**Formation energy and volume per atom of crystals that contain sodium**

For 14 crystals that contain sodium, the formation energy and volume per atom were computed at the PBE+U level in VASP and are listed here.

| crystal | structure | formation energy (eV/atom) | volume per atom (Å³) |
|---|---|---|---|
| Na2LiCrF6 | Fm-3m | −3.07 | 12.1 |
| Na2Mn2F7 | Imm2 | −2.93 | 13.9 |
| Na2Cr3GaO8 | C2/c | −2.11 | 11.6 |
| NaCoAsO4 | R-3 | −1.78 | 14.2 |
| NaCrSi2O6 | C2/c | −2.90 | 11.0 |
| NaV6Au2O12 | P-3 | −1.92 | 11.3 |
| Na2NiSbF7 | Imma | −2.70 | 14.5 |
| NaMn2F7 | Cmmm | −2.73 | 14.1 |
| NaCoGeO4 | P6_222 | −1.76 | 15.5 |
| NaCrMo2O8 | C2/c | −2.14 | 11.7 |
| K2NaMn2F7 | I4/mmm | −2.96 | 16.1 |
| Na3NiAgO3 | Cc | −1.15 | 15.4 |
| NaNiF3 | Pnma | −2.63 | 11.8 |
| NaCo4BiO7 | Cmc2_1 | −1.42 | 13.7 |

At the top of the range for formation energy was Na3NiAgO3 with −1.15 eV/atom. At the bottom was Na2LiCrF6 with −3.07 eV/atom. The formation energy did not follow the volume per atom in any clear way here. With almost equal volumes per atom (13.9 Å³ and 13.7 Å³), Na2Mn2F7 and NaCo4BiO7 still came out with clearly different formation energies, −2.93 eV/atom and −1.42 eV/atom. Some of these crystals exist only on paper, and calculations of this kind do not tell whether they can be made.